### A table of elastic constant C13, bulk modulus, elastic constant C11 and transverse speed of sound for crystals of space group R32

Collected here are the elastic constant C13, bulk modulus, elastic constant C11 and transverse speed of sound of 11 crystals of space group R32, as obtained from MACE-MPA-0 calculations in MACE 0.3.16.

| crystal | C13 (GPa) | bulk modulus (GPa) | C11 (GPa) | transverse speed of sound (km/s) |
|---|---|---|---|---|
| BaSc2B2O7 | 53.2 | 74 | 113 | 2.623 |
| LaCr2BO6 | 82.7 | 150 | 263 | 3.075 |
| IrRu5 | 212.4 | 377 | 719 | 4.028 |
| ScCrO3 | 135.0 | 194 | 313 | 4.468 |
| AlInSe3 | 38.4 | 61 | 93 | 1.871 |
| AlGaSe3 | 38.6 | 67 | 106 | 2.118 |
| CrFeO3 | 67.6 | 110 | 192 | 3.606 |
| GaInS3 | 49.6 | 80 | 122 | 2.170 |
| ScIn3O6 | 104.5 | 157 | 265 | 3.221 |
| Sc2PbB2O7 | 53.8 | 71 | 96 | 2.214 |
| LiCuRu2O6 | 142.3 | 181 | 299 | 3.021 |

A tendency can be seen for the elastic constant C13 to be higher in crystals whose bulk modulus is higher. Compared with Sc2PbB2O7, GaInS3 has the higher bulk modulus (80 GPa against 71 GPa). Even so, its elastic constant C13 is lower: 49.6 GPa against 53.8 GPa. IrRu5 has the highest elastic constant C13 in the table, 212.4 GPa, and AlInSe3 the lowest elastic constant C13, 38.4 GPa.